Palladium-doped crystals: distance to the site's neighbours and substitution energy

This table gives the distance to the site's neighbours and substitution energy of 15 palladium-doped crystals. The figures were calculated, using PET-OMat-S within UPET.

\begin{tabular}{lrrrr}
\hline
crystal & crystal structure & defect & mean distance to neighbours (Å) & substitution energy (eV) \\
\hline
GaP & zinc blende & Pd-doped, cell of 54 atoms & 2.355 & 1.649 \\
MgAlAg2 & Heusler & Pd-doped, cell of 32 atoms & 2.751 & -1.387 \\
Al4NiRu3 & Im-3m & Pd-doped, cell of 32 atoms & 2.629 & -0.558 \\
Ni3Pt & Cu3Au type & Pd-doped, cell of 32 atoms & 2.580 & 0.361 \\
FeNi3 & Cu3Au type & Pd-doped, cell of 32 atoms & 2.555 & 0.212 \\
TaCo2 & cubic Laves & Pd-doped, cell of 24 atoms & 2.463 & 0.360 \\
Ir & fcc & Pd-doped, cell of 27 atoms & 2.762 & 0.423 \\
LiNbO3 & R3c & Pd-doped, cell of 70 atoms & 2.239 & 4.714 \\
PtAs2 & Pa-3 & Pd-doped, cell of 24 atoms & 2.534 & 0.577 \\
ZnTe & zinc blende & Pd-doped, cell of 32 atoms & 2.652 & 1.292 \\
TiAu2 & I4/mmm & Pd-doped, cell of 27 atoms & 2.813 & -0.501 \\
MnPt3 & Cu3Au type & Pd-doped, cell of 32 atoms & 2.773 & 0.136 \\
AlPt3 & I4/mcm & Pd-doped, cell of 32 atoms & 2.777 & 0.087 \\
AgPt3 & Cu3Au type & Pd-doped, cell of 32 atoms & 2.828 & -0.129 \\
FeNiB & Amm2 & Pd-doped, cell of 24 atoms & 2.541 & 0.764 \\
\hline
\end{tabular}

The highest substitution energy in the table belongs to Pd-doped LiNbO3, at 4.714 eV, and the lowest to Pd-doped MgAlAg2, at -1.387 eV. As a general trend, a crystal with a larger distance to the site's neighbours tends to have a lower substitution energy. One case running against this is Pd-doped ZnTe, whose distance to the site's neighbours (2.652 Å) exceeds that of Pd-doped TaCo2 (2.463 Å) while its substitution energy (1.292 eV) is higher than that of Pd-doped TaCo2 (0.360 eV).